The band gaps of 7 crystals that contain germanium were determined by TPSS calculations in VASP 6.6.1 and are presented below. Structural relaxation preceded the present calculations and was carried out with PBEsol. Values of the mean atomic mass follow from the formula of each crystal and are not calculation results.

\begin{tabular}{lrrr}
\hline
crystal & structure & band gap (eV) & mean atomic mass (u) \\
\hline
GeSnN2 & R3m & 0.937 & 55 \\
HfGeSn2O8 & Immm & 1.624 & 51 \\
ZrGeO4 & Pmma & 2.623 & 38 \\
Si3Ge5 & Pmm2 & 0.536 & 56 \\
CsGe & Cmcm & 0.000 & 103 \\
Si2Ge2Sn & Cm & 0.258 & 64 \\
Hf2Ge & I4/mcm & 0.000 & 143 \\
\hline
\end{tabular}

A larger band gap is, for the most part, accompanied by a lower mean atomic mass.